Bulk modulus and Young's modulus of crystals that contain gallium

The bulk modulus and Young's modulus tabulated here were calculated for 17 crystals that contain gallium. The calculations used SevenNet-0 and were run in SevenNet.

```
crystal            structure  bulk modulus (GPa)  Young's modulus (GPa)
LiGaSeS           I2_12_12_1               34.66                  44.05
Ga2GeSe                I-42d               37.18                  31.95
Al2GaInSb4             I-42m               42.90                  39.26
GaIn3As4                Pmm2               44.64                  50.77
ScAl2GaSb4            P4/mmm               54.59                  47.14
GaAlAs2                I-42d               62.52                  77.69
GaAs               NiAs type               64.05                  15.70
Al2Ga3InAs2N4             Cm               79.88                  77.21
AlGaAu          half-Heusler               83.45                  28.75
GaB3P4                 P-43m              107.60                 111.13
GaIn7N8                 Pmm2              118.49                 134.88
ScAlGa2O6                 Cm              155.08                 174.31
LuSc3Al2Ga2O12            R3              169.17                 203.81
Ti4Ga2FeCo5             Amm2              171.07                 120.42
ScAlGa2O6                R-3              200.73                 206.82
Sc2GaN3                P-3m1              205.18                 232.71
Sc2AlGaN4               P2/m              229.43                 312.18
```

Taken as a whole, the table suggests that a higher Young's modulus usually accompanies a higher bulk modulus. One departure from the trend involves AlGaAu and GaIn3As4. The bulk modulus is 83.45 GPa for AlGaAu and 44.64 GPa for GaIn3As4, whereas the Young's modulus is 28.75 GPa and 50.77 GPa respectively, so the Young's modulus of AlGaAu is lower despite its higher bulk modulus. At 312.18 GPa, the Young's modulus of Sc2AlGaN4 exceeds that of every other entry, and at 15.70 GPa, the Young's modulus of GaAs is below all the rest. Averaged over the 6 crystals that contain scandium, the Young's modulus is 196.16 GPa. For the remaining crystals the average is 66.53 GPa.